## Computed change in volume per atom and gap between filled and empty levels of selected point defects in crystals that contain chlorine

For 8 point defects in crystals that contain chlorine, the change in volume per atom and gap between filled and empty levels were computed with PBE, using GPAW. The results are given in the table.

```
crystal     crystal structure                                                             defect  change in volume (%)  gap between filled and empty levels (eV)
Cs2PbCl6                Fm-3m                                         Sb-doped, cell of 36 atoms                -0.952                                      0.00
CaCdPCl                  Pmm2                                                              25% S                -0.897                                      0.00
Rb2CaSnCl6                 R3                                         Tl-doped, cell of 30 atoms                -0.152                                      3.46
CsRbCl2                P4/mmm  Ba-doped, +2% biaxial strain in the (001) plane, cell of 32 atoms                 1.104                                      0.00
NaScCl4                  Pbcn                                         Br-doped, cell of 24 atoms                 1.345                                      3.50
NaBiCl2F2                P4mm                                         Br-doped, cell of 24 atoms                 1.364                                      2.62
Li5CuCl6                 P3m1                                         Na-doped, cell of 36 atoms                 1.973                                      1.74
NaAgBrCl                  R3m                                                           14.3% Pb                 5.185                                      0.00
```

For this set of crystals, the change in volume per atom does not follow the gap between filled and empty levels in any obvious way.